# Band gaps of crystals that contain sodium

This table holds band gaps for 8 crystals that contain sodium. The calculations used PBE as implemented in VASP 6.6.1. The relaxed structures come from PBEsol. Mean atomic masses come from the formulas, not from the calculations.

```
crystal	structure	mean atomic mass (u)	band gap (eV)
Na4GeO4	P-1	25.40	2.96
RbNaLi2O2	Pmn2_1	25.72	1.68
NaTiNCl	R3m	30.08	0.00
Na4Br3Cl	Pm-3m	45.89	4.41
NaLiTa2O6	Pmm2	48.78	2.25
Na3W4O12	Im-3m	52.44	0.00
NaLaHf2O6	P4/mmm	61.49	3.58
NaGaSe2	I4/mcm	62.66	1.57
```

In this set, the mean atomic mass does not follow the band gap in any clear way.